The 10 point defects in crystals that contain yttrium in the following table are characterised by their maximum atomic spin moment and gap between filled and empty levels, each value being the result of a calculation with PBEsol in CP2K. The geometries on which these values rest were obtained earlier by relaxation with r2SCAN.

| crystal | crystal structure | defect | max. spin moment of an atom (μB) | gap between filled and empty levels (eV) |
|---|---|---|---|---|
| YGa2InN4 | I-4 | Ca-doped, cell of 32 atoms | 0.2 | 0.00 |
| Y2ZnNiO6 | R-3 | Al-doped, cell of 40 atoms | 0.3 | 0.00 |
| YScO3 | P2_1/m | Y vacancy, cell of 29 atoms | 0.4 | 0.40 |
| YAsO4 | I4_1/a | Hf-doped, cell of 24 atoms | 0.5 | 0.52 |
| YAlO3 | R32 | 16.7% N | 0.8 | 0.36 |
| LuYTa2O8 | C2 | 6.25% F | 0.8 | 0.18 |
| Y3TaO7 | Cmcm | Mo-doped, cell of 44 atoms | 0.9 | 0.17 |
| YCuO2 | R-3m | Ti-doped, cell of 28 atoms | 0.9 | 0.04 |
| YClO | P4/nmm | Zr-doped, cell of 24 atoms | 1.0 | 0.40 |
| Y2TaNbO8 | C2 | Nb-on-Y antisite (site 2 of 2), cell of 24 atoms | 1.8 | 0.00 |

No clear connection between the maximum atomic spin moment and the gap between filled and empty levels can be made out in this table.